Survey of Fermi velocity, density and volume per atom in crystals of four elements

The table lists the Fermi velocity, density and volume per atom of 10 crystals of four elements, calculated with AM05 in SIESTA. Whether each of these crystals can be synthesised is not established by such calculations. Some of them exist only on paper.

| crystal | structure | mean Fermi velocity (×10⁵ m/s) | density (g/cm³) | volume per atom (Å³) |
|---|---|---|---|---|
| TaNbRuW | F-43m | 3.340 | 14.66 | 15.83 |
| InBSbAs | Pmm2 | 6.820 | 5.78 | 23.16 |
| GaBSbAs | P3m1 | 8.184 | 5.78 | 19.92 |
| GaInAsN | P3m1 | 3.898 | 5.90 | 19.24 |
| NbAlNiRu | P4mm | 3.300 | 8.44 | 13.75 |
| CrInCN | P4/mmm | 3.451 | 7.12 | 11.25 |
| TaAlNiRu | P4mm | 3.427 | 11.09 | 13.76 |
| ZrHfSiGe | P4/mmm | 4.083 | 8.01 | 19.21 |
| GaAuTeSe | R3m | 3.443 | 6.95 | 28.25 |
| ZrHfSiC | P4/mmm | 4.280 | 8.22 | 15.65 |

The highest Fermi velocity in the table belongs to GaBSbAs (8.184 ×10⁵ m/s), the lowest to NbAlNiRu (3.300 ×10⁵ m/s). A higher density generally goes with a lower Fermi velocity.

Compare ZrHfSiC and GaAuTeSe. The density is higher for ZrHfSiC (8.22 g/cm³) than for GaAuTeSe (6.95 g/cm³), while the Fermi velocity is higher for ZrHfSiC (4.280 ×10⁵ m/s) than for GaAuTeSe (3.443 ×10⁵ m/s). Crystals that contain arsenic, 3 in number, show a mean Fermi velocity of 6.301 ×10⁵ m/s, while the others show 3.618 ×10⁵ m/s.